A table of crystals of the Cu3Au type with degree of spin polarisation near the Fermi level, net spin moment per atom and Fermi velocity

The table below has 11 crystals of the Cu3Au type in it. The columns are degree of spin polarisation near the Fermi level, net spin moment per atom and Fermi velocity. None of it is measured. It all comes from LDA runs in GPAW. Structures first, then these numbers. The structures were relaxed with PBEsol.

```
crystal,degree of spin polarisation (%),net moment per atom (μB),mean Fermi velocity (×10⁵ m/s)
Mn3Ge,66.3,1.2,1.9
CoNi3,78.4,0.9,2.2
HfCo3,22.0,0.3,2.3
Fe3Ni,31.3,1.3,2.4
Ni3Pt,55.1,0.5,2.5
GaFe3,3.2,1.7,2.5
FeCo3,35.1,1.7,2.6
FeNi3,58.4,1.2,2.8
MnBe3,54.5,0.2,2.8
FePt3,37.6,1.0,2.8
Co3Pt,55.8,1.3,3.2
```

For the Fermi velocity, the two ends are Co3Pt at 3.2 ×10⁵ m/s and Mn3Ge at 1.9 ×10⁵ m/s. In this set of crystals, the Fermi velocity and the net spin moment per atom don't show a clear connection. Mean Fermi velocity: 2.8 ×10⁵ m/s for the 3 crystals that contain platinum, 2.4 ×10⁵ m/s for the others.